**Crystals of space group P4/mmm compared by mean nearest-neighbour distance, net spin moment per atom and formation energy**

This table brings together 10 crystals of space group P4/mmm and their mean nearest-neighbour distance, net spin moment per atom and formation energy. The numbers come from PBEsol calculations run in VASP. The mean atomic mass is not a result of the calculations. It follows directly from the formula.

| crystal | mean nearest-neighbour distance (Å) | net moment per atom (μB) | mean atomic mass (u) | formation energy (eV/atom) |
|---|---|---|---|---|
| Sr2TiFeO6 | 2.0532 | 0.33 | 37 | -2.6898 |
| SrCoNO2 | 2.0126 | 0.08 | 39 | -1.1203 |
| Fe13Ni3 | 2.4265 | 2.12 | 56 | 0.0393 |
| MnFeCo2 | 2.4347 | 2.21 | 57 | -0.0090 |
| CrWN2 | 2.0863 | 0.49 | 66 | -0.2893 |
| MnNi6Pt | 2.4858 | 0.82 | 75 | -0.0569 |
| CoCu9Pt2 | 2.5371 | 0.12 | 85 | -0.0218 |
| Fe3Pd4Pt | 2.6641 | 1.35 | 99 | -0.0714 |
| CeSm | 3.3305 | 3.15 | 145 | 0.1621 |
| FePt3 | 2.7193 | 0.00 | 160 | -0.1962 |

Looking down the net spin moment per atom column, the largest value belongs to CeSm (3.15 μB) and the smallest to FePt3 (0.00 μB). On the whole, crystals with a higher formation energy also have a larger net spin moment per atom, though not every pair follows this. FePt3 goes against this: its formation energy is higher than that of Sr2TiFeO6 (-0.1962 eV/atom against -2.6898 eV/atom), yet its net spin moment per atom is smaller (0.00 μB against 0.33 μB).